For 13 films with (100) faces, the table gives the band gap, electron affinity, surface energy and ionisation energy as calculated with r2SCAN in GPAW 26.7.0.

| crystal | crystal structure | film | band gap (eV) | electron affinity (eV) | surface energy (J/m²) | ionisation energy (eV) |
|---|---|---|---|---|---|---|
| GaTlSe2(100) | I4/mcm | 4.0 Å | 1.1 | 4.7 | 0.252 | 5.8 |
| Hg3Te2Se(100) | I-4m2 | 6.8 Å | 0.9 | 4.3 | 0.189 | 5.2 |
| Mg4HgTe5(100) | I-4 | 5.1 Å | 2.3 | 3.5 | 0.494 | 5.9 |
| SnO2(100) | rutile | 9.7 Å | 2.2 | 6.3 | 1.476 | 8.4 |
| AlGa4Sb5(100) | Imm2 | 6.6 Å | 0.3 | 4.6 | 0.618 | 4.9 |
| HfO2(100) | Pca2_1 | 10.4 Å | 4.7 | 2.8 | 1.627 | 7.4 |
| AlGa2Sb3(100) | Imm2 | 4.3 Å | 1.4 | 3.8 | 0.490 | 5.2 |
| Cs2S3(100) | Cmc2_1 | 7.6 Å | 2.0 | 2.2 | 0.193 | 4.3 |
| Ca3H2I4(100) | I4/mmm | 13.4 Å | 3.0 | 3.4 | 0.171 | 6.4 |
| NbSi2BiO8(100) | I-4m2 | 3.4 Å | 1.4 | 5.3 | 0.767 | 6.7 |
| SiO2(100) | rutile | 6.3 Å | 5.6 | 3.5 | 1.307 | 9.1 |
| HfNbNO3(100) | P2_1 | 5.0 Å | 2.7 | 4.5 | 1.322 | 7.2 |
| ZrSeO(100) | P4/nmm | 3.6 Å | 1.6 | 4.3 | 0.407 | 5.9 |

As a rule, where the ionisation energy is higher, the band gap is larger too. The tendency does not hold for GaTlSe2(100) and Cs2S3(100). With 5.8 eV against 4.3 eV, GaTlSe2(100) has the higher ionisation energy, yet its band gap (1.1 eV) is smaller than that of Cs2S3(100) (2.0 eV). Averaging the ionisation energy gives 7.5 eV over the 6 crystals that contain oxygen and 5.4 eV over the others.